### Films with (11-20) faces: band gap, electron affinity and ionisation energy

Using GPAW 26.7.0 with PBE, the band gap, electron affinity and ionisation energy were calculated for 8 films with (11-20) faces, and the results are collected in the table below. A separate method, PBEsol, was used to relax the crystal structures before these calculations were made.

| crystal | crystal structure | film | band gap (eV) | electron affinity (eV) | ionisation energy (eV) |
|---|---|---|---|---|---|
| CdSe(11-20) | wurtzite | 8.6 Å | 1.603 | 4.20 | 5.8 |
| Al2GaInP4(11-20) | P3m1 | 5.9 Å | 1.184 | 4.38 | 5.6 |
| Ge2Sn(11-20) | P3m1 | 6.3 Å, H-capped | 1.083 | 3.41 | 4.5 |
| TiSiC2(11-20) | P3m1 | 8.1 Å | 0.965 | 3.33 | 4.3 |
| In2SbAs(11-20) | R3m | 8.9 Å | 0.760 | 3.95 | 4.7 |
| ScTlSe2(11-20) | R-3m | 5.9 Å | 0.548 | 3.78 | 4.3 |
| RbBa2PCl2(11-20) | P-6m2 | 6.7 Å | 0.390 | 2.04 | 2.4 |
| GaInAsP(11-20) | R3m | 6.1 Å | 0.389 | 4.71 | 5.1 |

Crystals with a larger electron affinity mostly have a higher ionisation energy as well, although this is a tendency and not a strict rule. GaInAsP(11-20) departs from this tendency: its electron affinity is larger than that of CdSe(11-20) (4.71 eV against 4.20 eV), yet its ionisation energy is lower (5.1 eV against 5.8 eV). For the crystals that contain indium, 3 in total, the mean electron affinity is 4.35 eV. For the rest it is 3.35 eV.